### Volume per atom and effective electron mass for crystals that contain tellurium

Each row is one of 12 crystals that contain tellurium. The columns hold volume per atom and effective electron mass. The values come from r2SCAN+rVV10 calculations run in the unnamed code.

```
crystal             volume per atom (Å³)  electron mass (mₑ)
TeH5C9ClO (P-1)                    11.88                2.83
TeH5C5N3 (P-1)                     11.97                1.24
SnTeO4 (Pnma)                      16.81                1.02
Al8Te2Se3S3 (P3m1)                 25.20                0.65
Te2C (rutile)                      35.69                0.61
MoTe2 (P6_3/mmc)                   25.68                0.51
Ge4TeSe2S (Pm)                     24.37                0.29
GeBi2Te4 (R-3m)                    32.50                0.16
LaBiTe2O (P4/nmm)                  29.04                0.14
Bi4Sb2Te8S (C2/m)                  33.27                0.12
Bi2Te3 (R-3m)                      34.96                0.12
MgCd4Te5 (R3m)                     34.36                0.11
```

A larger volume per atom tends to go with a smaller effective electron mass. Te2C and LaBiTe2O are one exception to this. The volume per atom of Te2C is larger (35.69 Å³ against 29.04 Å³). Its effective electron mass is larger (0.61 mₑ against 0.14 mₑ). The volume per atom ranges from 11.88 Å³ for TeH5C9ClO to 35.69 Å³ for Te2C.